# Calculated density and volume per atom for crystals that contain magnesium

Take 18 crystals that contain magnesium. Their density and volume per atom were worked out with PBE in the unnamed code, and that is what the table shows. The mean atomic mass column is different from the others, since it comes straight from the formula rather than from any calculation.

```
crystal       structure  density (g/cm³)  volume per atom (Å³)  mean atomic mass (u)
SrMgTa3Sb         P-6m2             9.21                 23.34                129.42
MgCd5Te6           P3m1             5.21                 35.94                112.66
MgSnSb2           P-4m2             4.49                 35.76                 96.63
Mg3Cd2Te3         Pm-3m             5.15                 27.43                 85.07
MgCd3Se4          P-4m2             4.85                 29.01                 84.68
MgCd3Se4         I4/mmm             6.10                 23.04                 84.68
MgCd2Se3         P6/mmm             5.99                 22.45                 81.01
MgSe3             P-31m             3.35                 32.39                 65.30
Mg3W         Cu3Au type             5.77                 18.48                 64.19
Mg5Te3            Pm-3m             3.80                 27.52                 63.04
Mg3Zr2CuSi3       P-62m             4.17                 17.84                 44.80
Mg3SnO            Pm-3m             4.07                 16.93                 41.52
Mg3ZrN2          I4/mmm             3.59                 14.80                 32.03
MgTiN             P-6m2             2.84                 16.81                 28.73
NaMg2Si2         P4/mmm             1.49                 28.43                 25.55
MgO                 R3m             2.73                 12.27                 20.15
MgB           CsCl type             2.40                 12.13                 17.56
MgBe               P4mm             1.25                 22.17                 16.66
```

Of all the crystals here, the volume per atom is largest for MgCd5Te6 (35.94 Å³) and smallest for MgB (12.13 Å³). There is a tendency here: where the volume per atom is larger, the mean atomic mass is usually higher too. Compare NaMg2Si2 with Mg3W. The volume per atom is larger for NaMg2Si2 (28.43 Å³ against 18.48 Å³), but the mean atomic mass of NaMg2Si2 is lower (25.55 u against 64.19 u). The volume per atom of MgCd2Se3 is 22.45 Å³ and that of MgBe is 22.17 Å³, about the same. Their mean atomic masses, though, come out quite different: 81.01 u and 16.66 u.

Keep in mind that PBE usually overestimates volumes slightly, so the densities it gives are slightly too low.